Point defects in crystals that contain scandium: distance to the site's neighbours and change in volume per atom

The table below lists the distance to the site's neighbours and change in volume per atom of 8 point defects in crystals that contain scandium, calculated with MACE-MPA-0+D3(BJ) in MACE 0.3.16.

```
crystal,crystal structure,defect,mean distance to neighbours (Å),change in volume (%)
LuScSi2O7,C2,"F-doped, cell of 33 atoms",1.708,0.2
ScAl2N3,P6_3mc,16.7% C,2.016,1.4
ScAl2Ga3N6,P31m,11.1% Pb,2.199,2.7
Sc2InN3,C2/m,25% Pb,2.409,2.6
ScGaN2,R-3m,"Pb-doped, cell of 28 atoms",2.321,4.0
Sc3AlGa2N6,P3m1,"Zn-doped, cell of 36 atoms",2.094,0.5
Sc2AlN3,Immm,"Hg-doped, −1.5% biaxial strain in the (001) plane, cell of 30 atoms",2.295,1.5
Sc5InN6,P2/m,"C-doped, cell of 24 atoms",2.269,1.3
```

The distance to the site's neighbours was largest for Sc2InN3 with 25% Pb (2.409 Å) and smallest for F-doped LuScSi2O7 (1.708 Å). In most cases, the crystals with the larger change in volume per atom also showed the larger distance to the site's neighbours. Comparing ScAl2Ga3N6 with 11.1% Pb with Hg-doped Sc2AlN3 gave an exception. ScAl2Ga3N6 with 11.1% Pb had a larger change in volume per atom, 2.7 % against 1.5 %, and still a distance to the site's neighbours that was smaller, 2.199 Å against 2.295 Å.